The surface energy, ionisation energy, minimum direct gap and electron affinity of films with (010) faces that contain tellurium

The surface energy, ionisation energy, minimum direct gap and electron affinity of 13 films with (010) faces that contain tellurium are given in the table below. None of these values is measured: each was calculated with r2SCAN in VASP 6.6.1.

| crystal | crystal structure | film | surface energy (J/m²) | ionisation energy (eV) | minimum direct gap (eV) | electron affinity (eV) |
|---|---|---|---|---|---|---|
| Zn5Te4Se(010) | Cm | 4.2 Å | 0.264 | 5.695 | 2.9 | 2.815 |
| Mg2Zn2CdTe5(010) | Imm2 | 4.4 Å | 0.281 | 5.794 | 2.5 | 3.252 |
| ZnCdHgTe3(010) | Imm2 | 4.5 Å | 0.198 | 5.397 | 1.8 | 3.566 |
| ZnInAgTe3(010) | Cm | 4.5 Å | 0.238 | 5.337 | 1.8 | 3.575 |
| Zn5HgTe6(010) | Cm | 6.5 Å | 0.327 | 5.386 | 2.0 | 3.580 |
| TlAgTe(010) | Pnma | 7.3 Å | 0.255 | 4.677 | 1.0 | 3.772 |
| Sn3Te2Se(010) | C2/m | 13.1 Å | 0.201 | 4.572 | 0.7 | 3.878 |
| MgCdHgTe3(010) | Imm2 | 9.2 Å | 0.263 | 5.547 | 1.6 | 3.901 |
| Cd2TeSe(010) | Pmn2_1 | 8.9 Å | 0.266 | 5.726 | 1.7 | 4.024 |
| Ge2TeSe(010) | Cm | 4.0 Å | 0.226 | 5.088 | 1.4 | 4.030 |
| PbTe(010) | NiAs type | 15.5 Å | 0.289 | 4.859 | 0.7 | 4.149 |
| Sn2Te5(010) | C2/m | 10.7 Å | 0.296 | 4.681 | 0.5 | 4.166 |
| ZnCd2Hg3Te3S3(010) | Cm | 6.5 Å | 0.259 | 5.562 | 1.3 | 4.286 |

Looking at the minimum direct gap, the two ends of the range are Zn5Te4Se(010) at 2.9 eV and Sn2Te5(010) at 0.5 eV. In most cases a larger minimum direct gap goes with a smaller electron affinity. One exception concerns Cd2TeSe(010) and TlAgTe(010). The minimum direct gap is larger for Cd2TeSe(010) (1.7 eV) than for TlAgTe(010) (1.0 eV), while the electron affinity of Cd2TeSe(010), at 4.024 eV, is larger than that of TlAgTe(010), at 3.772 eV.